For 8 films that contain carbon I computed the minimum direct gap and ionisation energy using PBE as implemented in CP2K 2026.2. The values are collected below. The geometries come from an earlier relaxation with r2SCAN.

```
crystal         crystal structure    film  minimum direct gap (eV)  ionisation energy (eV)
BaCSNCl(010)               P2_1/m   7.0 Å                     3.91                     5.4
MgC2(001)                  I4/mmm  11.2 Å                     2.64                     6.9
KSrCO3F(11-20)              P-6m2   7.8 Å                     3.49                     5.3
Rb2PtC2(11-20)              P-3m1   5.5 Å                     1.08                     1.1
KCSN(010)                    Pbcm   6.6 Å                     4.37                     6.1
Rb2PdC2(11-20)              P-3m1   5.3 Å                     1.07                     1.5
Ag2CO3(001)                P2_1/m   4.9 Å                     1.87                     5.8
Na2PdC2(11-20)              P-3m1   4.5 Å                     1.30                     3.2
```

MgC2(001) has the highest ionisation energy in the table, 6.9 eV, and Rb2PtC2(11-20) the lowest, 1.1 eV. I see the minimum direct gap and the ionisation energy rising together in most cases: a crystal with a larger minimum direct gap usually has a higher ionisation energy. BaCSNCl(010) does not fit this: its minimum direct gap is larger than that of MgC2(001) (3.91 eV against 2.64 eV), yet its ionisation energy is lower (5.4 eV against 6.9 eV).